# Data set of crystals that contain tellurium with effective hole mass and minimum direct gap

Each row holds one of 10 crystals that contain tellurium, together with its effective hole mass and minimum direct gap. The values come from GLLB-SC calculations run in GPAW 26.7.0. These calculations start from structures that had already been relaxed with PBEsol.

<table>
<tr><th>crystal</th><th>structure</th><th>hole mass (mₑ)</th><th>minimum direct gap (eV)</th></tr>
<tr><td>MgZn5Te3S3</td><td>P3m1</td><td>0.31</td><td>1.115</td></tr>
<tr><td>Cd5HgTe5S</td><td>Cm</td><td>0.20</td><td>0.975</td></tr>
<tr><td>Ba3Te2Se</td><td>P-6m2</td><td>0.53</td><td>3.799</td></tr>
<tr><td>Mg3Te2Se</td><td>I-4m2</td><td>0.57</td><td>4.232</td></tr>
<tr><td>Mg3PbTe2Se2</td><td>Cm</td><td>0.73</td><td>3.414</td></tr>
<tr><td>Mg4TeSe3</td><td>P3m1</td><td>0.58</td><td>3.530</td></tr>
<tr><td>BaTeSe</td><td>Fmmm</td><td>0.47</td><td>1.731</td></tr>
<tr><td>Ge5Te2Se2S</td><td>Cm</td><td>0.08</td><td>0.558</td></tr>
<tr><td>Cd6TeSeS4</td><td>R3</td><td>0.38</td><td>1.798</td></tr>
<tr><td>ZnCdTe2</td><td>R3m</td><td>0.21</td><td>1.429</td></tr>
</table>

At the top end of the minimum direct gap range stands Mg3Te2Se with 4.232 eV. The bottom end is Ge5Te2Se2S with 0.558 eV. A larger effective hole mass usually goes with a larger minimum direct gap in this table, with some exceptions. One exception is Mg3PbTe2Se2: its effective hole mass is larger than that of Ba3Te2Se (0.73 mₑ against 0.53 mₑ), yet its minimum direct gap is smaller, at 3.414 eV against 3.799 eV.

As with any set of calculations of this kind, it remains open whether every crystal can be made. Some are known only on paper.